**Table of lattice parameter a and density for crystals of space group Pm-3m that contain boron**

Calculations with CHGNet 0.3.0 in the chgnet package provided the lattice parameter a and density of the 10 crystals of space group Pm-3m that contain boron listed here. Only the chemical formula is needed for the mean atomic mass, so it is not a result of the calculations.

```
crystal  mean atomic mass (u)   a (Å)  density (g/cm³)
BaB6                    28.88  4.2725             4.30
Sc3InB                  52.10  4.6655             4.26
YB6                     21.97  4.1023             3.70
LaB6                    29.11  4.1574             4.71
NdRh3B                  92.76  4.2644             9.93
LaRh3B                  91.69  4.2900             9.64
HfRh3B                  99.61  4.1278            11.76
SrB6                    21.78  4.1959             3.43
CaB6                    14.99  4.1349             2.46
CeRh3B                  91.93  4.2430             9.99
```

HfRh3B shows the highest density in the table, 11.76 g/cm³, while CaB6 shows the lowest, 2.46 g/cm³. Crystals with a higher mean atomic mass mostly have a higher density as well.

Sc3InB and BaB6 run against this tendency. The mean atomic mass is 52.10 u for Sc3InB and 28.88 u for BaB6, but the density of Sc3InB, 4.26 g/cm³, is lower than that of BaB6, 4.30 g/cm³. The density increases steadily down the group in the series CaB6 2.46 g/cm³, SrB6 3.43 g/cm³, BaB6 4.30 g/cm³.